Listed below are 9 crystals of space group Cm that contain nitrogen with their band gaps, as computed with revPBE in SIESTA. The structures used here had been relaxed previously with a separate method, PBEsol. The mean atomic mass is not a result of the calculations. It follows from the chemical formula. revPBE generally underestimates band gaps relative to experiment.

```
crystal      band gap (eV)  mean atomic mass (u)
NbMoN2                 0.0                 54.22
YSc2AlN4               0.4                 32.73
Y2Sc2GaN5              0.7                 40.75
Ga4InBN6               1.6                 40.71
ScGa4InN6              1.8                 43.56
Sc2Al3Ga2N7            2.1                 29.17
AlGa2N3                2.7                 34.74
ScAl4InN6              3.1                 29.31
AlB2N3                 4.4                 15.10
```

The largest and smallest values of the band gap are those of AlB2N3 (4.4 eV) and NbMoN2 (0.0 eV). A higher mean atomic mass tends to accompany a smaller band gap, though not in every case. ScGa4InN6 and YSc2AlN4 are one exception. ScGa4InN6 has the higher mean atomic mass of the two, 43.56 u compared with 32.73 u, while its band gap, 1.8 eV, is larger than that of YSc2AlN4, 0.4 eV. The 5 crystals that contain aluminium have a mean band gap of 2.5 eV, the others a mean of 1.0 eV.